The calculations used PBEsol in Quantum ESPRESSO 7.5 and cover 9 point defects in crystals that contain tellurium. For each, the table gives the density of states near the Fermi level and outward shift of the neighbours.

```
crystal     crystal structure                                                defect  DOS within 0.4 eV of the Fermi level (states/eV per atom)  mean outward shift of neighbours (Å)
TlCu2Te2               I4/mmm                   Cu-on-Tl antisite, cell of 25 atoms                                                      0.369                                   0.0
AlCuTe2                 P-3m1                   Te-on-Cu antisite, cell of 36 atoms                                                      0.254                                   0.2
PdTe                NiAs type                          Pd vacancy, cell of 31 atoms                                                      0.511                                   0.0
PtTe                     R-3m                          Te vacancy, cell of 27 atoms                                                      0.493                                   0.0
InTe                rock salt                   Te-on-In antisite, cell of 32 atoms                                                      0.422                                   0.1
NbRe3Te4S4                R3m           Te vacancy (next to 3 Re), cell of 23 atoms                                                      0.451                                   0.0
Nb5Te4                   I4/m                          Te vacancy, cell of 26 atoms                                                      0.678                                   0.0
CaMn2Te3                P-3m1  Te vacancy (next to 3 Ca and 3 Mn), cell of 23 atoms                                                      0.417                                   0.1
Li3TlTe3                Pm-3m                          Tl vacancy, cell of 27 atoms                                                      0.472                                   0.0
```

In most cases, the crystals with the higher density of states near the Fermi level have the smaller outward shift of the neighbours. The Te-on-In antisite in InTe and the Cu-on-Tl antisite in TlCu2Te2 run against this tendency. The Te-on-In antisite in InTe has the higher density of states near the Fermi level of the two (0.422 states/eV per atom against 0.369 states/eV per atom), yet its outward shift of the neighbours is larger (0.1 Å against 0.0 Å). The density of states near the Fermi level is highest for the Te vacancy in Nb5Te4 and lowest for the Te-on-Cu antisite in AlCuTe2.